This table contains 6 films that contain bismuth. Their work function and surface energy were computed with WC in SIESTA.

```
crystal          crystal structure    film  work function (eV)  surface energy (J/m²)
LuScBiSb(11-20)                R3m   6.4 Å               3.880                    1.2
GaBi(110)              zinc blende  11.4 Å               3.948                    0.4
InBi(110)              zinc blende  14.5 Å               3.965                    0.3
GaInBi2(11-20)                R-3m   8.5 Å               4.157                    0.5
CuBi(11-20)              NiAs type  11.1 Å               4.252                    0.9
MnBi(10-10)              NiAs type  11.2 Å               4.284                    0.9
```

The surface energy shows no clear dependence on the work function among these crystals. With 1.2 J/m², the surface energy of LuScBiSb(11-20) is the highest in the table. That of InBi(110), 0.3 J/m², is the lowest.